Crystals that contain ruthenium compared by maximum atomic spin moment and c-axis product of resistivity and mean free path

For 11 crystals that contain ruthenium, maximum atomic spin moment and c-axis product of resistivity and mean free path were computed using PBEsol in VASP 6.6.1, and the results are collected below.

| crystal | max. spin moment of an atom (μB) | c-axis product of resistivity and mean free path (×10⁻¹⁶ Ω m²) |
|---|---|---|
| Cu2AgRu (I-4m2) | 0.66 | 13.21 |
| CoRhRu (I4mm) | 0.68 | 7.03 |
| CoNiRu (I4mm) | 0.86 | 7.64 |
| CoRu (WC type) | 0.86 | 5.71 |
| CoRu2 (P6_3/mmc) | 1.03 | 5.33 |
| CoIrRu2 (P-6m2) | 1.09 | 6.64 |
| Co2NiRu (P-6m2) | 1.30 | 6.76 |
| CoNi2Ru (P3m1) | 1.39 | 8.41 |
| Co2RhRu (P3m1) | 1.64 | 6.23 |
| Co2NiRu (P3m1) | 1.65 | 7.36 |
| CoRu (P-6m2) | 1.66 | 7.92 |

The c-axis product of resistivity and mean free path ranges from 5.33 ×10⁻¹⁶ Ω m² for CoRu2 to 13.21 ×10⁻¹⁶ Ω m² for Cu2AgRu. For these entries, maximum atomic spin moment and c-axis product of resistivity and mean free path appear unrelated.